This table covers 8 point defects in crystals that contain sulfur. For each crystal it gives the gap between filled and empty levels and maximum atomic spin moment. The values come from calculations with PBE, run in the unnamed code.

| crystal | crystal structure | defect | gap between filled and empty levels (eV) | max. spin moment of an atom (μB) |
|---|---|---|---|---|
| MgS | P3m1 | Mg vacancy (site 3 of 8), cell of 63 atoms | 0.26 | 0.4 |
| Mg4Te3S | P3m1 | H interstitial, cell of 33 atoms | 0.44 | 0.3 |
| ZrTiS4 | Pmmn | V-doped, cell of 24 atoms | 0.04 | 0.9 |
| HfSn3S8 | R-3m | far pair of P dopants, cell of 48 atoms | 0.17 | 0.5 |
| Al2S3 | P6_1 | As-doped, cell of 30 atoms | 0.63 | 0.3 |
| CsFeS2 | Immm | P-doped, cell of 32 atoms | 0.00 | 2.7 |
| Mg2ZnSe2S | I-4m2 | 20% As | 0.37 | 0.3 |
| Cr4AlCuS8 | F-43m | Ni-doped, cell of 28 atoms | 0.00 | 2.7 |

In most cases, the crystal with the larger gap between filled and empty levels has the smaller maximum atomic spin moment.